Crystals that contain germanium and their minimum direct gap and mean nearest-neighbour distance

The following table gives calculated values for the minimum direct gap and mean nearest-neighbour distance of 11 crystals that contain germanium. All values come from vdW-DF-C09 calculations performed in SIESTA.

```
crystal             minimum direct gap (eV)  mean nearest-neighbour distance (Å)
Ge4Se3S (Pm)                          0.924                                 2.57
ScTaGe2O6 (Fm-3m)                     1.596                                 2.14
CdGe2SnO7 (C2)                        1.629                                 1.85
Hf2GeO6 (C222)                        4.497                                 1.84
GeS (R3m)                             0.300                                 2.61
Si3GeO8 (C2/m)                        3.377                                 1.79
GeSnN2 (Ima2)                         1.465                                 1.98
GeBi2Te4 (R-3m)                       0.514                                 3.05
Ge2Sb2Te4S (R3m)                      0.524                                 2.90
ZnAg2GeTe2Se2 (P1)                    0.405                                 2.55
Sc2GeSb2S7 (P-3m1)                    0.634                                 2.64
```

The mean nearest-neighbour distance ranges from 1.79 Å for Si3GeO8 to 3.05 Å for GeBi2Te4. A larger minimum direct gap is usually accompanied by a smaller mean nearest-neighbour distance in this table. Not every pair follows the trend. Sc2GeSb2S7, whose minimum direct gap is larger than that of ZnAg2GeTe2Se2 (0.634 eV versus 0.405 eV), has a mean nearest-neighbour distance of 2.64 Å, which is larger than the 2.55 Å found for ZnAg2GeTe2Se2. The same irregularity appears in the comparison of GeBi2Te4 with GeS, where GeBi2Te4 combines the larger minimum direct gap (0.514 eV, against 0.300 eV) with a mean nearest-neighbour distance that is larger (3.05 Å, against 2.61 Å).